For 10 films with (010) faces that contain sulfur, we calculated the mean nearest-neighbour distance and electron affinity with PBEsol, using Quantum ESPRESSO 7.5. The results are given below.

| crystal | crystal structure | film | mean nearest-neighbour distance (Å) | electron affinity (eV) |
|---|---|---|---|---|
| V2SO4(010) | – | 12 Å, S at the surface | 1.742 | 5.6 |
| CuAsS(010) | Pnma | 3.8 Å | 2.202 | 5.0 |
| Cd3SeS2(010) | Imm2 | 18.8 Å | 2.518 | 4.7 |
| SiSnSO3(010) | – | 9 Å, S at the surface | 1.834 | 4.3 |
| Zn3Hg2SeS4(010) | Imm2 | 5.9 Å | 2.356 | 4.3 |
| ZnCd2SeS2(010) | Imm2 | 6.1 Å | 2.391 | 3.9 |
| Zn3SeS2(010) | Imm2 | 11.6 Å | 2.302 | 3.8 |
| Pb5SeS4(010) | Immm | 11.9 Å | 2.760 | 3.4 |
| PbSO3(010) | P2_1/m | 5.3 Å | 1.706 | 2.9 |
| BaCSNCl(010) | P2_1/m | 11.4 Å | 1.961 | 1.7 |

No systematic trend connects the mean nearest-neighbour distance with the electron affinity in the table.